## Table: elastic constant C33 and Young's modulus of crystals that contain aluminium

This table holds the calculated elastic constant C33 and Young's modulus of 14 crystals that contain aluminium. The calculations were done in MACE at the MACE-MPA-0 level.

| crystal | structure | C33 (GPa) | Young's modulus (GPa) |
|---|---|---|---|
| CaAlCuSb2 | P3m1 | 54.1 | 49.1 |
| Al5Ni | R-3c | 110.7 | 57.2 |
| Al5Sb2P3 | R3m | 135.4 | 84.0 |
| Zn2AlNi3 | P4/mmm | 140.5 | 112.9 |
| Al4GaAs4P | R3m | 151.0 | 95.3 |
| Al4Ni5Cu | P4/mmm | 209.3 | 165.5 |
| Cr2AlGe | P6_3/mmc | 214.2 | 77.4 |
| Hf3Al2MoN2 | P3m1 | 251.5 | 202.6 |
| Al2Ir | P-62m | 274.5 | 213.9 |
| Al3Cu3Ir2 | P-6m2 | 278.4 | 117.0 |
| Nb8Al2C3N3 | P-3m1 | 335.7 | 252.1 |
| Ti4Al3C6 | P6_3/mmc | 365.3 | 346.9 |
| LuYAl2O6 | P4/mmm | 368.5 | 332.3 |
| TiAlCN | R3m | 512.2 | 289.7 |

- Of all crystals here, CaAlCuSb2 comes out with the lowest Young's modulus, 49.1 GPa. At the other end is Ti4Al3C6, with 346.9 GPa.
- Crystals with a higher elastic constant C33 mostly have a higher Young's modulus as well.
- An exception: Cr2AlGe has an elastic constant C33 of 214.2 GPa and Zn2AlNi3 one of 140.5 GPa, so the elastic constant C33 of Cr2AlGe is higher. Even so, the Young's modulus of Cr2AlGe (77.4 GPa) is lower than that of Zn2AlNi3 (112.9 GPa).